This table brings together the distance to the site's neighbours and change in volume per atom of 19 point defects in crystals that contain silicon. The numbers come from calculations with PET-OMAD-S in UPET 0.3.1.

```
crystal     crystal structure                                                               defect  mean distance to neighbours (Å)  change in volume (%)
ZnSiH6                   Imma                                            O-doped, cell of 32 atoms                           1.6132                 -0.70
SiGePbC                   R3m                                                              14.3% N                           1.7719                  0.59
HfSiSn2O8                Cmm2                                           Al-doped, cell of 48 atoms                           1.9719                 -1.47
Si3C                     P3m1                                            N-doped, cell of 36 atoms                           2.0212                  0.22
SiGe3C4                    Cm                                                               25% Sb                           2.0891                  2.78
NbSiC2                     Cm                    25% Sb, +1.2% biaxial strain in the (11-20) plane                           2.1118                  2.95
Co2NiSi6                 Immm                                                               25% Cu                           2.3728                  2.11
Si                    diamond                                                             1.85% Al                           2.4014                  0.58
Si5GeSn2                   Cm                                                               10% Al                           2.4790                  1.37
CaAl8Au4Si               P4mm                                           Ag-doped, cell of 28 atoms                           2.5782                  0.21
WSi2                   I4/mmm  Nb-doped, −2.4% biaxial strain in the (001) plane, cell of 27 atoms                           2.6068                  0.51
Pd4SiGe                   P-6                                           Zn-doped, cell of 36 atoms                           2.6094                 -0.14
Si2Ge5                   C2/m                                                               10% Sb                           2.6303                  4.39
TiCo2NiSi5               Imm2                                           Zr-doped, cell of 36 atoms                           2.6378                  1.55
MoSiAs                 P4/nmm                                           Sb-doped, cell of 24 atoms                           2.6593                  3.34
Pt2Si3               P6_3/mmc                                           Ga-doped, cell of 40 atoms                           2.6637                  0.24
ZrHfTi2Si8               Amm2                                           Al-doped, cell of 36 atoms                           2.6670                  0.44
SiGe2Sn                  P3m1                                           Bi-doped, cell of 36 atoms                           2.6892                  0.90
TaNbSi2                  Pmm2                                                             6.25% Ga                           2.8473                 -0.33
```

Sorting by change in volume per atom leaves the distance to the site's neighbours without a clear pattern. The change in volume per atom hardly separates SiGePbC with 14.3% N from Si with 1.85% Al (0.59 % against 0.58 %), while the distance to the site's neighbours does, at 1.7719 Å and 2.4014 Å.

The distance to the site's neighbours spans from 1.6132 Å for O-doped ZnSiH6 up to 2.8473 Å for TaNbSi2 with 6.25% Ga. Splitting the table helps here: crystals that contain carbon (4 of them) average 1.9985 Å in distance to the site's neighbours, the remaining ones 2.4952 Å.